Table of maximum shift of a host atom, outward shift of the neighbours and defect formation energy for point defects in crystals that contain aluminium

Listed are 18 point defects in crystals that contain aluminium with their maximum shift of a host atom, outward shift of the neighbours and defect formation energy, as calculated with PET-OMat-S in UPET.

```
crystal,crystal structure,defect,max. shift of a host atom (Å),mean outward shift of neighbours (Å),defect formation energy (eV)
Al2Ga3P5,R3m,"Al-on-Ga antisite (site 1 of 3), cell of 30 atoms",0.01,-0.01,-0.41
Ti4TaNb2Al9,Pmmm,"Al-on-Ti antisite (site 2 of 4), cell of 32 atoms",0.10,-0.01,0.10
AlRu3,Fm-3m,"Ru vacancy (next to 8 Ru), cell of 31 atoms",0.05,0.01,0.67
CrAlMoC,P6_3mc,"Al-on-Mo antisite, cell of 32 atoms",0.03,0.00,0.78
Al4CuIr,I422,"Cu vacancy, cell of 23 atoms",0.04,-0.02,0.86
Hf4Al2CN,P-3m1,"C-on-N antisite, cell of 32 atoms",0.01,0.00,1.23
Al4Ni2AgRu,R-3m,"Ni vacancy, cell of 31 atoms",0.18,0.00,1.33
Al3In2As3P2,R3m,"As-on-In antisite (next to 3 As and 1 P), cell of 30 atoms",0.05,-0.01,1.33
AlB3As2P2,R3m,"Al vacancy, cell of 31 atoms",0.34,-0.27,1.69
Al4Ni3Pt,P4/mmm,"Al-on-Pt antisite, cell of 32 atoms",0.09,0.02,1.79
Zr2Al,I4/mcm,"Al vacancy, cell of 23 atoms",0.04,-0.01,2.12
AlGaSbAs,Pm,"Al-on-As antisite (site 1 of 4), cell of 32 atoms",0.08,0.02,2.38
Ti5Al2C3,R-3m,"C vacancy (site 1 of 2), cell of 39 atoms",0.07,0.06,2.54
AlIn3As3P,P3m1,"Al-on-P antisite, cell of 32 atoms",0.23,0.11,2.58
AlGaPN,P3m1,"N-on-Ga antisite, cell of 36 atoms",0.52,0.32,4.97
InAlN2,P3m1,"In vacancy (site 1 of 3), cell of 35 atoms",0.13,0.10,5.75
AlGaInN3,P3m1,"Al vacancy (site 1 of 2), cell of 35 atoms",0.46,0.40,8.17
Al2GaIn3N6,Cm,"Al vacancy, cell of 35 atoms",0.45,0.36,8.35
```

In most cases the outward shift of the neighbours is larger where the defect formation energy is higher. Although the defect formation energy of the Al vacancy in AlB3As2P2 is higher than that of the Ru vacancy in AlRu3 (1.69 eV against 0.67 eV), its outward shift of the neighbours is smaller (−0.27 Å against 0.01 Å). The largest outward shift of the neighbours, 0.40 Å, belongs to the Al vacancy in AlGaInN3, the smallest, −0.27 Å, to the Al vacancy in AlB3As2P2. Each defect is neutral, and its energy assumes that atoms are exchanged with the pure elements.